## Calculated defect formation energy, outward shift of the neighbours and maximum shift of a host atom of point defects in crystals that contain aluminium

Listed here are the defect formation energy, outward shift of the neighbours and maximum shift of a host atom of 9 point defects in crystals that contain aluminium. Each value was computed with MACE-MPA-0 in MACE.

| crystal | crystal structure | defect | defect formation energy (eV) | mean outward shift of neighbours (Å) | max. shift of a host atom (Å) |
|---|---|---|---|---|---|
| ScAl2N3 | Immm | Sc-on-Al antisite, cell of 30 atoms | -1.2 | 0.08 | 0.100 |
| Al8As5P3 | Cm | As-on-Al antisite (site 1 of 8), cell of 32 atoms | 1.9 | 0.07 | 0.070 |
| AlGaInAs3 | P3m1 | As-on-In antisite, cell of 24 atoms | 1.2 | -0.04 | 0.072 |
| Al4CoCu | P4/mmm | Al-on-Cu antisite, cell of 24 atoms | 1.2 | 0.03 | 0.068 |
| AlGa4As5 | I-4 | Al-on-As antisite (next to 1 Al and 3 Ga), cell of 30 atoms | 1.9 | 0.02 | 0.048 |
| Ti2AlMo | Heusler | Mo-on-Al antisite, cell of 32 atoms | 1.0 | -0.05 | 0.060 |
| Al3Ni2 | P-3m1 | Ni-on-Al antisite (6-fold site), cell of 30 atoms | 0.4 | 0.03 | 0.108 |
| Al2In2Sb3As | Pmm2 | As-on-Al antisite (next to 2 As and 2 Sb), cell of 32 atoms | 1.2 | 0.10 | 0.233 |
| AlIn2As2P | Imm2 | As-on-Al antisite, cell of 30 atoms | 1.9 | 0.09 | 0.223 |

The outward shift of the neighbours is largest for the As-on-Al antisite in Al2In2Sb3As (0.10 Å) and smallest for the Mo-on-Al antisite in Ti2AlMo (-0.05 Å). Where the outward shift of the neighbours is larger, the maximum shift of a host atom is mostly larger as well. Compare the Al-on-Cu antisite in Al4CoCu and the As-on-In antisite in AlGaInAs3. The outward shift of the neighbours is larger for the Al-on-Cu antisite in Al4CoCu (0.03 Å) than for the As-on-In antisite in AlGaInAs3 (-0.04 Å). The maximum shift of a host atom is smaller for the Al-on-Cu antisite in Al4CoCu (0.068 Å) than for the As-on-In antisite in AlGaInAs3 (0.072 Å).

The defects are neutral. Their energies are for atoms exchanged with the pure elements.